# Crystals of space group Pmm2 and their calculated formation energy and mean nearest-neighbour distance

For 16 crystals of space group Pmm2, the formation energy and mean nearest-neighbour distance were calculated with WC using SIESTA, and the results are collected in the table below.

| crystal | formation energy (eV/atom) | mean nearest-neighbour distance (Å) |
|---|---|---|
| Sr2ScTaO6 | -3.456 | 2.120 |
| ZrHf2Pb3O9 | -2.671 | 2.149 |
| TiWO5 | -2.508 | 1.837 |
| WMoO6 | -2.079 | 1.828 |
| ReMoO6 | -1.851 | 1.861 |
| TaNb3P4 | -1.076 | 2.525 |
| CaMgAsI | -0.994 | 2.722 |
| ZrTi3Si2Ge2 | -0.557 | 2.630 |
| ZnPbSeS | -0.428 | 2.584 |
| TiVGe2 | -0.337 | 2.643 |
| Ge4TeSe2S | -0.232 | 2.687 |
| HfNbW2C4 | -0.180 | 2.196 |
| NbCrW2C4 | -0.163 | 2.141 |
| InAgAu2 | -0.136 | 2.879 |
| InSbAsP | 0.000 | 2.727 |
| LuZrHf2 | 0.028 | 3.135 |

As a general tendency, rather than a rule, the crystals with a higher formation energy are also those with a larger mean nearest-neighbour distance. Compared with CaMgAsI, NbCrW2C4 has the higher formation energy (-0.163 eV/atom against -0.994 eV/atom) and nevertheless the smaller mean nearest-neighbour distance (2.141 Å against 2.722 Å), contrary to the tendency. The same irregularity appears for WMoO6 relative to Sr2ScTaO6. Here WMoO6 has the higher formation energy of the two, with -2.079 eV/atom against -3.456 eV/atom, and yet its mean nearest-neighbour distance is smaller, amounting to 1.828 Å as against 2.120 Å for Sr2ScTaO6. Of the crystals in the table, LuZrHf2 has the largest mean nearest-neighbour distance (3.135 Å) and WMoO6 the smallest (1.828 Å).